Calculated lattice parameter b and volume per atom for crystals of space group P2/m that contain carbon

The table below lists the lattice parameter b and volume per atom of 6 crystals of space group P2/m that contain carbon, all calculated with r2SCAN in the unnamed plane-wave code.

```
crystal	b (Å)	volume per atom (Å³)
Th3B2C3	3.792	16.19
Ge3C	3.613	17.55
SrNb2C2	3.269	17.60
ZrTa2C3	3.206	11.67
TaNb2C3	3.162	11.20
TiTaNb2C4	3.139	10.95
```

The largest volume per atom belongs to SrNb2C2 (17.60 Å³), the smallest to TiTaNb2C4 (10.95 Å³). There is a rough trend. A larger volume per atom usually comes with a larger lattice parameter b. SrNb2C2 and Th3B2C3 go against this. SrNb2C2 has the larger volume per atom of the two (17.60 Å³ against 16.19 Å³), yet its lattice parameter b is smaller: 3.269 Å against 3.792 Å. Splitting the table: 3 crystals contain tantalum, and their mean volume per atom is 11.27 Å³, against 17.11 Å³ for the remaining ones.